Below are the minimum direct gaps of 6 crystals of three elements. We calculated them with LDA, using SIESTA. The structures were relaxed beforehand with PBE. One column is different: the mean atomic mass is taken from the formula, not from the calculations.

| crystal | structure | minimum direct gap (eV) | mean atomic mass (u) |
|---|---|---|---|
| Li3CuO3 | P4_2/mnm | 1.075 | 18.9 |
| Sc3Ga2N5 | C2/m | 1.283 | 34.4 |
| GaBP2 | P-4m2 | 0.229 | 35.6 |
| Zn3CdO4 | P3m1 | 0.186 | 46.6 |
| WSnO5 | I4mm | 1.770 | 54.6 |
| BaPt2Te3 | P4_12_12 | 0.646 | 151.7 |

Do not look for a pattern between minimum direct gap and mean atomic mass here. The table shows none. The minimum direct gap ranges from 0.186 eV for Zn3CdO4 to 1.770 eV for WSnO5.